For 15 crystals of space group P-6m2, the transverse speed of sound and mean nearest-neighbour distance were calculated with PET-OMat-S using UPET 0.3.1 and are given below.

```
crystal      transverse speed of sound (km/s)  mean nearest-neighbour distance (Å)
Ni2BiAs                                 1.691                               2.4989
Hf7V                                    1.945                               3.0114
CoCuAg2                                 1.950                               2.7484
Fe12SnPbBi2                             2.083                               2.5543
Al3Cu12Sn                               2.439                               2.5839
W5Mo2N7                                 3.097                               2.1878
Ir3Ru3W2                                3.164                               2.7096
MnIn2FeO6                               3.225                               2.0265
Ta3WN4                                  3.680                               2.2193
Ta2MoCN2                                3.833                               2.2054
TaMoN2                                  3.911                               2.1960
Sc5GaN6                                 4.221                               2.1335
TaW2Mo2C5                               4.233                               2.2000
Ti2NbSiC2                               4.877                               2.2407
V5MoN6                                  5.911                               2.0788
```

With 3.0114 Å, Hf7V shows the largest mean nearest-neighbour distance. MnIn2FeO6 shows the smallest, with 2.0265 Å. Crystals with a larger mean nearest-neighbour distance tend to have a lower transverse speed of sound. Compared with MnIn2FeO6, Ti2NbSiC2 has a larger mean nearest-neighbour distance, 2.2407 Å against 2.0265 Å, and nevertheless a higher transverse speed of sound, 4.877 km/s against 3.225 km/s.